**Calculated minimum direct gaps of crystals that contain sulfur**

For 8 crystals that contain sulfur, the table gives the minimum direct gaps as calculated with PBE0 in PySCF. The structures entering these calculations are those obtained earlier by relaxation with PBE+D3(BJ). Unlike the other columns, the mean atomic mass is taken from the formula, not from the calculations.

```
crystal	structure	minimum direct gap (eV)	mean atomic mass (u)
SnS2	I-42d	3.349	60.9
ZrSeS	P3m1	2.645	67.4
MoSeS	P-3m1	2.892	69.0
WTeS	P-3m1	2.781	114.5
Sb2S3	R-3m	1.103	67.9
SiS2	Ibam	4.746	30.7
SiSeS	P3m1	3.033	46.4
InS	P6_3/mmc	2.213	73.4
```

Of the crystals in the table, SiS2 has the largest minimum direct gap, 4.746 eV, and Sb2S3 the smallest minimum direct gap, 1.103 eV. The minimum direct gap and the mean atomic mass mostly move in opposite directions: crystals with a larger minimum direct gap usually show a lower mean atomic mass. WTeS and Sb2S3 go against this tendency: WTeS has the larger minimum direct gap of the two (2.781 eV against 1.103 eV), yet its mean atomic mass, 114.5 u, is higher than that of Sb2S3, 67.9 u. Likewise, MoSeS has the larger minimum direct gap when compared with ZrSeS (2.892 eV against 2.645 eV), but the mean atomic mass of MoSeS, 69.0 u, is higher than that of ZrSeS, 67.4 u.